For 9 films that contain bismuth, the surface energy and band gap were computed at the r2SCAN level with VASP. The results are collected in the table.

```
crystal          crystal structure    film  surface energy (J/m²)  band gap (eV)
LiBi(110)                   P4/mmm   7.1 Å                  0.432           0.00
AgPtBi2(11-20)               P-3m1   8.9 Å                  0.670           0.00
LuBi(001)                rock salt  12.3 Å                  0.536           0.00
InNi3Bi(11-20)               P-6m2   6.4 Å                  0.927           0.00
Ni3Sn2Bi2(001)                C2/m  10.5 Å                  0.430           0.00
CuBiSeO(100)                P4/nmm   5.8 Å                  0.606           0.00
AlInBiAs(11-20)                R3m  20.1 Å                  0.498           0.41
Ge2BiSbTe5(010)                 Cm  12.1 Å                  0.132           0.74
NbVBi2O8(100)                I-4m2   3.7 Å                  0.413           3.69
```

The highest surface energy in the table is found for InNi3Bi(11-20) (0.927 J/m²), the lowest for Ge2BiSbTe5(010) (0.132 J/m²). Crystals with a larger band gap tend to have a lower surface energy. An exception is formed by AlInBiAs(11-20) and Ni3Sn2Bi2(001): the band gap of AlInBiAs(11-20) (0.41 eV) is larger than that of Ni3Sn2Bi2(001) (0.00 eV), yet its surface energy (0.498 J/m²) is higher than that of Ni3Sn2Bi2(001) (0.430 J/m²).